Using VASP with PW91, the work function and density of states near the Fermi level were calculated for 15 films that contain tantalum, and the results are collected below. Prior to these calculations, all structures were relaxed using PBE.

| crystal | crystal structure | film | work function (eV) | DOS within 0.2 eV of the Fermi level (states/eV per atom) |
|---|---|---|---|---|
| HfTaO4(11-20) | R-3m | 7.1 Å | 2.9 | 0.407 |
| ZrTaC2(110) | P4/mmm | 6.9 Å | 3.3 | 0.289 |
| Sc2Ta2GaAs(110) | F222 | 11.4 Å | 3.7 | 0.616 |
| Hf3TaCdPt(100) | – | 12 Å, Ta at the surface | 4.0 | 1.221 |
| Ta2Si(101) | I4/mcm | 9.8 Å | 4.0 | 0.853 |
| TaS(11-20) | WC type | 9.8 Å | 4.1 | 0.652 |
| TaAl2Ni(100) | I-4m2 | 7.6 Å | 4.1 | 0.829 |
| TaNbC2(11-20) | P-6m2 | 9.3 Å | 4.2 | 0.659 |
| TaSi2(0001) | P6_222 | 15.4 Å | 4.3 | 0.628 |
| Ta3Si4Ge2(001) | C2 | 20.0 Å | 4.4 | 0.561 |
| TaWMo(010) | – | 14 Å, Mo at the surface | 4.6 | 0.652 |
| Ta2ReW2Mo(010) | – | 14 Å, Re at the surface | 4.7 | 0.594 |
| Ta2Pt6Si3Ge(100) | – | 8 Å, Ta at the surface | 4.7 | 0.457 |
| TaNbAsP(010) | Imm2 | 6.9 Å | 4.8 | 0.530 |
| TaWO4(010) | Cmmm | 14.2 Å | 5.1 | 0.511 |

In terms of density of states near the Fermi level, Hf3TaCdPt(100) (1.221 states/eV per atom) and ZrTaC2(110) (0.289 states/eV per atom) mark the two ends of the range. Comparing work function with density of states near the Fermi level across the table reveals no clear trend.